Calculated mean nearest-neighbour distance, density of states near the Fermi level and formation energy of crystals that contain niobium

The table collects WC results from SIESTA 5.4.2 for the mean nearest-neighbour distance, density of states near the Fermi level and formation energy of 16 crystals that contain niobium.

| crystal | mean nearest-neighbour distance (Å) | DOS within 0.2 eV of the Fermi level (states/eV per atom) | formation energy (eV/atom) |
|---|---|---|---|
| K2TaNbSe6 (P4/mmm) | 2.7425 | 0.44 | −0.835 |
| TiNbGe2 (Pmm2) | 2.7265 | 0.51 | −0.388 |
| NbCo6W (P-6m2) | 2.4611 | 0.96 | −0.177 |
| Nb4As2O (P-6m2) | 2.3104 | 0.35 | −0.755 |
| Ta3Nb2C5 (C2/m) | 2.2202 | 0.34 | −0.714 |
| TaNbN2 (P-6m2) | 2.2196 | 0.08 | −1.554 |
| Sr2NbPbO6 (P4/mmm) | 2.2144 | 0.08 | −2.384 |
| Zr2TaNb2N5 (R3m) | 2.2143 | 0.42 | −1.688 |
| NbPb2SbO6 (P4/mmm) | 2.2091 | 0.21 | −1.688 |
| HfTaNbN3 (P3m1) | 2.2025 | 0.41 | −1.608 |
| NbW2MoC4 (Pmm2) | 2.1855 | 0.37 | −0.250 |
| KSrNb2O6 (P4/mmm) | 2.1646 | 0.17 | −3.013 |
| CaNb2PbO6 (P4/mmm) | 2.1610 | 0.32 | −2.623 |
| TiNbPb2O6 (P4/mmm) | 2.1371 | 0.24 | −2.341 |
| Ca2NbSnO6 (I4/m) | 2.0995 | 0.19 | −2.672 |
| ZrNbB4 (P6/mmm) | 2.0341 | 0.23 | −0.969 |

The formation energy ranges from −3.013 eV/atom for KSrNb2O6 to −0.177 eV/atom for NbCo6W. Crystals with a higher formation energy tend to have a higher density of states near the Fermi level as well, although the trend is not strict. Compared with CaNb2PbO6, TaNbN2 has a higher formation energy (−1.554 eV/atom against −2.623 eV/atom) but a lower density of states near the Fermi level (0.08 states/eV per atom against 0.32 states/eV per atom), contrary to the trend. Ta3Nb2C5 and Zr2TaNb2N5 form a further counterexample. Although Ta3Nb2C5 has the higher formation energy (−0.714 eV/atom versus −1.688 eV/atom), it has a lower density of states near the Fermi level, with 0.34 states/eV per atom against 0.42 states/eV per atom for Zr2TaNb2N5. Crystals that contain oxygen, 7 in number, reach a mean formation energy of −2.211 eV/atom, while the others reach −0.909 eV/atom.